Calculated density, band gap and mean nearest-neighbour distance of crystals that contain sulfur

Calculated values of density, band gap and mean nearest-neighbour distance are reported here for 10 crystals that contain sulfur. They were obtained with Quantum ESPRESSO at the PBEsol level. We note that the mean atomic mass follows from the composition and was not computed.

| crystal | density (g/cm³) | mean atomic mass (u) | band gap (eV) | mean nearest-neighbour distance (Å) |
|---|---|---|---|---|
| K4Li4TeS3 (I4mm) | 2.45 | 34.0 | 2.8 | 2.7594 |
| Cs2Pt3S4 (Fmmm) | 6.90 | 108.8 | 1.5 | 2.6374 |
| ZnCd2S3 (I-4m2) | 4.69 | 64.4 | 1.2 | 2.4303 |
| Tl2SnAs2S6 (P-3) | 5.29 | 79.1 | 0.9 | 2.4542 |
| Cd5HgTe5S (Cm) | 6.06 | 119.4 | 0.2 | 2.7210 |
| Pb5Se2S3 (R-3m) | 8.03 | 129.0 | 0.2 | 2.9794 |
| In4CdAs4S (R3m) | 5.44 | 90.3 | 0.0 | 2.5916 |
| Sc4SeS3 (Pm-3m) | 4.17 | 44.4 | 0.0 | 2.6052 |
| Hg2SeS (P4/mmm) | 9.84 | 128.1 | 0.0 | 2.7846 |
| Cr3S4 (C2/m) | 4.55 | 40.6 | 0.0 | 2.3274 |

On the whole, the mean atomic mass tends to be higher where the density is higher. Cs2Pt3S4 and Cd5HgTe5S provide a counterexample. The density of Cs2Pt3S4 is higher (6.90 g/cm³ against 6.06 g/cm³), but the mean atomic mass of Cs2Pt3S4 is lower (108.8 u against 119.4 u).

That Cd5HgTe5S is less dense than Cs2Pt3S4 in spite of its heavier atoms is explained by the room these atoms occupy: the volume per atom of Cd5HgTe5S is 32.7 Å³, against 26.2 Å³. With density defined as mean atomic mass over volume per atom, this is sufficient to reverse the order. A mean density of 7.35 g/cm³ is found for the 3 crystals that contain selenium, and a mean of 5.05 g/cm³ for all others. With PBEsol, calculated band gaps typically fall below measured ones.